This table holds calculated volumes per atom for 8 crystals that contain nickel. The method is PBEsol, and the program is Quantum ESPRESSO. The mean atomic mass is not a calculated result. It follows from the formula.

| crystal | volume per atom (Å³) | mean atomic mass (u) |
|---|---|---|
| Co2Ni4Pt3 (C2/m) | 12.08 | 104 |
| NiPtSi (P6_3/mmc) | 12.38 | 94 |
| Ni2CuSn (Heusler) | 12.79 | 75 |
| Ni7Si4 (P-6m2) | 11.15 | 48 |
| AlNi3C (Pm-3m) | 10.36 | 43 |
| Al2CoNi (P2_1) | 11.87 | 43 |
| Al3NiN (Pm-3m) | 11.72 | 31 |
| MnNiH4 (P4/mmm) | 5.63 | 20 |

The volume per atom is largest for Ni2CuSn, at 12.79 Å³, and smallest for MnNiH4, at 5.63 Å³. As volume per atom rises, mean atomic mass mostly rises too. Compare Ni2CuSn with Co2Ni4Pt3. With 12.79 Å³, Ni2CuSn has the larger volume per atom (against 12.08 Å³), yet its mean atomic mass of 75 u is lower than the 104 u of Co2Ni4Pt3. Volume per atom barely separates Co2Ni4Pt3 from Al2CoNi (12.08 Å³, 11.87 Å³). Mean atomic mass does: 104 u against 43 u.